Data for crystals that contain arsenic: density, formation energy and mean nearest-neighbour distance

For 10 crystals that contain arsenic, the density, formation energy and mean nearest-neighbour distance were calculated with WC, using SIESTA 5.4.2. The values are given in the table below.

```
crystal       structure  density (g/cm³)  formation energy (eV/atom)  mean nearest-neighbour distance (Å)
In4AsP3              Pm            4.925                       -0.19                                 2.57
AlGaAsP             R3m            3.839                       -0.43                                 2.40
GaIn3As4            R3m            5.412                       -0.22                                 2.58
AlGa2SbAs2N2       P3m1            5.575                       -0.20                                 2.11
AlIn7As8           Pmm2            5.301                       -0.24                                 2.61
AlGa2SbAs2         P3m1            4.782                       -0.24                                 2.50
Mg4In8SbAs3          Cm            5.609                       -0.13                                 2.79
Mg2ZnAs2           P3m1            4.385                       -0.48                                 2.62
BaNa6As            R-3m            2.175                       -0.10                                 3.15
AlBSbAs              Pm            4.629                        0.16                                 2.29
```

The formation energy and the density do not appear to be related in any clear way here. In this set, the density is highest for Mg4In8SbAs3 and lowest for BaNa6As, with values of 5.609 g/cm³ and 2.175 g/cm³.